# Calculated Poisson's ratio, bulk modulus, transverse speed of sound and elastic constant C33 of crystals that contain sulfur

For this part of the work we calculated the Poisson's ratio, bulk modulus, transverse speed of sound and elastic constant C33 of 16 crystals that contain sulfur, using PET-OMAD-S as implemented in UPET 0.3.1, and the results are collected in the table below.

| crystal | structure | Poisson's ratio | bulk modulus (GPa) | transverse speed of sound (km/s) | C33 (GPa) |
|---|---|---|---|---|---|
| Ta3MoS6 | R3 | 0.27 | 146.45 | 3.1 | 292.22 |
| NiS | NiAs type | 0.44 | 145.19 | 1.8 | 197.03 |
| TaBiS2 | R-3m | 0.34 | 95.29 | 1.9 | 96.87 |
| GaInCu2S4 | I-42m | 0.34 | 77.95 | 2.4 | 94.98 |
| BeHgS2 | P6_3mc | 0.31 | 68.39 | 2.2 | 177.68 |
| MgZn3HgS5 | R3m | 0.34 | 66.40 | 2.3 | 121.50 |
| MgZn2Se2S | I-4m2 | 0.33 | 59.81 | 2.3 | 82.37 |
| Mg8Te3Se4S | R-3m | 0.24 | 58.67 | 2.9 | 104.87 |
| MgZnSeS | P3m1 | 0.33 | 57.49 | 2.4 | 108.44 |
| MgHgS2 | P3m1 | 0.38 | 56.93 | 1.7 | 86.77 |
| Cd2HgSeS2 | P3m1 | 0.38 | 56.19 | 1.6 | 87.08 |
| ZnIn4As4S | R3m | 0.31 | 54.56 | 2.1 | 101.78 |
| Mg3Zn3Se5S | P3m1 | 0.35 | 53.69 | 2.1 | 99.62 |
| Mg3Cd2Se2S3 | R3m | 0.37 | 53.01 | 2.0 | 81.52 |
| SrAs2S6 | P-31m | 0.35 | 49.08 | 2.2 | 58.26 |
| SiSn3S8 | R-3m | 0.24 | 45.50 | 2.7 | 108.31 |

On the whole, crystals with a higher transverse speed of sound tend to have a lower Poisson's ratio, although the trend is not without exceptions. Against this trend, GaInCu2S4 combines a higher transverse speed of sound than ZnIn4As4S (2.4 km/s versus 2.1 km/s) with a Poisson's ratio that is higher (0.34 versus 0.31). The 4 crystals that contain mercury have a mean transverse speed of sound of 1.9 km/s, against 2.3 km/s for the remaining ones. The transverse speed of sound ranges from 1.6 km/s for Cd2HgSeS2 up to 3.1 km/s for Ta3MoS6.